Elastic constant C13, Poisson's ratio and elastic constant C11 of crystals of space group P3m1 that contain nitrogen

Below are the elastic constant C13, Poisson's ratio and elastic constant C11 of 10 crystals of space group P3m1 that contain nitrogen. They were calculated with the unnamed code, using PBEsol.

```
crystal,C13 (GPa),Poisson's ratio,C11 (GPa)
HfTa2CN2,243,0.271,540
Ti2MoCN2,214,0.250,552
NbMo2CN2,211,0.249,630
Nb2WCN2,160,0.228,626
Ta2VCN2,138,0.233,604
TiTaN,137,0.275,454
Hf2TiC2N,133,0.198,516
Y2GaN3,108,0.373,174
MgHfN2,77,0.336,348
Ga2SbAsN2,42,0.328,146
```

Crystals with a higher Poisson's ratio mostly had a lower elastic constant C11. Against this tendency, the elastic constant C11 of NbMo2CN2 (630 GPa) was higher than that of Hf2TiC2N (516 GPa), even though its Poisson's ratio was higher (0.249 against 0.198). At 0.373, Y2GaN3 showed the highest Poisson's ratio of the table. Hf2TiC2N showed the lowest Poisson's ratio, at 0.198.